In the table, calculated values of the minimum direct gaps are given for 7 crystals that contain sulfur. The calculations were performed with VASP 6.6.1 at the rSCAN level. The geometries used were obtained from a preceding relaxation with PBE. The mean atomic mass was determined from the formula of each crystal, not from the calculations.

```
crystal    structure  minimum direct gap (eV)  mean atomic mass (u)
SnPb4SeS4        R3m                     0.48                   115
MgSnSeS          R3m                     1.02                    64
BaAg2S2        P-3m1                     1.25                    83
MgGeSeS          R3m                     1.45                    52
MgPbSeS          R3m                     1.59                    86
MgCdSeS          R3m                     1.64                    62
Mg5Se2S3         R3m                     3.26                    38
```

Where the minimum direct gap is larger, the mean atomic mass is mostly lower. Not every pair fits. For MgPbSeS the minimum direct gap is 1.59 eV and the mean atomic mass is 86 u. For MgSnSeS they are 1.02 eV and 64 u. The mean atomic mass of MgPbSeS is higher, although its minimum direct gap is larger. The extremes of the minimum direct gap are given by Mg5Se2S3 with 3.26 eV at the upper end and by SnPb4SeS4 with 0.48 eV at the lower end. Descending one group in the series MgGeSeS 1.45 eV, MgSnSeS 1.02 eV, MgPbSeS 1.59 eV, with all other elements unchanged, the minimum direct gap is not altered in a consistent direction.